The Grüneisen parameter, lattice parameter a and elastic constant C11 given here for 11 crystals with the Heusler structure are calculated values, obtained with PBEsol in VASP. No calculation is involved in the mean atomic mass, which is given by the formula of each crystal.

| crystal | Grüneisen parameter at 300 K | a (Å) | mean atomic mass (u) | C11 (GPa) |
|---|---|---|---|---|
| YAg2Sn | 2.32 | 6.908 | 105.8 | 93 |
| MgCdAg2 | 2.40 | 6.586 | 88.1 | 93 |
| MgScAg2 | 1.84 | 6.655 | 71.3 | 105 |
| LiIn2Pt | 2.13 | 6.511 | 107.9 | 119 |
| LiIn2Ir | 2.04 | 6.447 | 107.2 | 143 |
| YInPd2 | 2.50 | 6.692 | 104.1 | 151 |
| Ni2AgSn | 2.45 | 6.087 | 86.0 | 169 |
| TiAlCu2 | 1.75 | 5.960 | 50.5 | 186 |
| AlGaNi2 | 2.17 | 5.732 | 53.5 | 208 |
| HfNi2Sn | 2.43 | 6.193 | 103.6 | 212 |
| NbAlFe2 | 1.58 | 5.848 | 57.9 | 415 |

Crystals with a larger lattice parameter a tend to have a lower elastic constant C11. An exception is formed by YInPd2 and MgCdAg2: YInPd2 has the larger lattice parameter a (6.692 Å against 6.586 Å), yet its elastic constant C11 is higher (151 GPa against 93 GPa). Crystals that contain aluminium, 3 in number, average 270 GPa in elastic constant C11, while the remaining crystals average 136 GPa.